Ionisation energy, band gap and electron affinity computed for a set of films with (11-20) faces

The table lists 17 films with (11-20) faces with their ionisation energy, band gap and electron affinity. We calculated these values with PBE0@PBE, using GPAW. The crystal structures were relaxed beforehand with PBE.

```
crystal           crystal structure                     film  ionisation energy (eV)  band gap (eV)  electron affinity (eV)
Li2NbBiO6(11-20)                R-3                   10.5 Å                     8.8          2.836                    5.95
AgBiAsI(11-20)                 P3m1                    8.5 Å                     5.9          1.700                    4.15
GeTe(11-20)                       –  13 Å, Ge at the surface                     5.3          1.621                    3.70
CdS(11-20)                 wurtzite                    6.3 Å                     7.1          3.598                    3.53
CdZnS2(11-20)                   R3m                    8.0 Å                     7.2          3.671                    3.50
GaInP2(11-20)                   R3m                    8.1 Å                     6.0          2.720                    3.33
BeCdTeSe(11-20)                P3m1                    8.3 Å                     6.5          3.270                    3.24
InAlSb2(11-20)                  R3m                    4.5 Å                     5.6          2.427                    3.22
CaCd2As2(11-20)               P-3m1                    4.5 Å                     5.4          2.248                    3.17
MgZnCdTe3(11-20)               P3m1                    6.8 Å                     6.3          3.246                    3.06
CsGeBr3(11-20)                  R3m                   12.0 Å                     6.5          3.711                    2.83
AlN(11-20)                 wurtzite                    9.4 Å                     7.1          4.911                    2.23
SiC(11-20)                 wurtzite          9.3 Å, H-capped                     6.1          4.496                    1.56
BaHgO2(11-20)                  R-3m                    6.3 Å                     5.6          4.122                    1.46
NaYF4(11-20)                   R-3m                    5.9 Å                    10.3          8.838                    1.42
LaYO3(11-20)                   P3m1                    3.8 Å                     6.0          5.053                    0.94
CsMgHCl2(11-20)                   –    7 Å, H at the surface                     6.6          5.895                    0.68
```

In most cases, the crystals with a larger band gap have a smaller electron affinity. An exception appears for CdS(11-20) and CaCd2As2(11-20). Their band gaps are 3.598 eV and 2.248 eV, so the band gap of CdS(11-20) is larger. Their electron affinities are 3.53 eV and 3.17 eV, so the electron affinity of CdS(11-20) is larger. Li2NbBiO6(11-20) has the largest electron affinity in the table, at 5.95 eV. CsMgHCl2(11-20) has the smallest, at 0.68 eV.